Here 14 crystals that contain arsenic are set side by side by their Grüneisen parameter and Poisson's ratio. Every value was computed with PBEsol using VASP.

| crystal | Grüneisen parameter at 300 K | Poisson's ratio |
|---|---|---|
| Mg6SbAs3 (Cm) | 1.66 | 0.32 |
| InAsO4 (I4_1/a) | 1.32 | 0.35 |
| La4Sb3As (Pm-3m) | 1.55 | 0.27 |
| Y4As3P (Pm-3m) | 1.47 | 0.23 |
| La4As3P (Pm-3m) | 1.48 | 0.25 |
| LaY3As4 (Pm-3m) | 1.49 | 0.24 |
| Sc4As3P (Pm-3m) | 1.49 | 0.24 |
| PdPtAs4 (P2_1/c) | 1.55 | 0.27 |
| FeAsS (P2_1/c) | 1.40 | 0.19 |
| RuAsS (P2_1/c) | 1.37 | 0.23 |
| CdSiAsP (I2_12_12_1) | 0.61 | 0.29 |
| Na3As (P6_3/mmc) | 1.30 | 0.25 |
| Y2AsPO8 (I-4m2) | 0.76 | 0.32 |
| Al2SbAs (R3m) | 0.56 | 0.27 |

The Grüneisen parameter spans a range from 0.56 for Al2SbAs up to 1.66 for Mg6SbAs3. The Grüneisen parameter and the Poisson's ratio show no clear connection in this table. Although InAsO4 and Na3As share almost the same Grüneisen parameter, namely 1.32 and 1.30, they differ markedly in Poisson's ratio, with 0.35 and 0.25.